For 11 crystals of two elements, we calculated the density, density of states near the Fermi level and mean nearest-neighbour distance with PBEsol in ABINIT, and the results are collected below.

\begin{tabular}{lrrrr}
\hline
crystal & structure & density (g/cm³) & DOS within 0.2 eV of the Fermi level (states/eV per atom) & mean nearest-neighbour distance (Å) \\
\hline
TaW & Fd-3m & 18.369 & 0.70 & 2.7772 \\
W2C & P-31m & 16.996 & 0.55 & 2.0941 \\
W2C & CdI2 type & 16.991 & 0.47 & 2.1155 \\
AlPt & CsCl type & 12.844 & 0.33 & 2.6518 \\
V2W & cubic Laves & 11.441 & 0.54 & 2.5883 \\
HfTi & Pmm2 & 9.840 & 0.90 & 2.7901 \\
LaPd & Cmcm & 8.307 & 0.76 & 3.0026 \\
ZrCu & CsCl type & 7.652 & 1.36 & 2.7941 \\
ZrV2 & cubic Laves & 6.709 & 1.88 & 2.7138 \\
ScH2 & fluorite & 2.957 & 0.23 & 2.0461 \\
Mg3N & P6\_322 & 2.240 & 0.41 & 2.1714 \\
\hline
\end{tabular}

ZrV2 has the highest density of states near the Fermi level in the table, at 1.88 states/eV per atom, while ScH2 has the lowest density of states near the Fermi level, at 0.23 states/eV per atom. Broadly speaking, crystals whose density of states near the Fermi level is higher mostly have a larger mean nearest-neighbour distance too. This does not hold for W2C (P-31m) and AlPt. The density of states near the Fermi level of W2C (P-31m) is higher (0.55 states/eV per atom against 0.33 states/eV per atom), but its mean nearest-neighbour distance of 2.0941 Å is smaller than the 2.6518 Å of AlPt.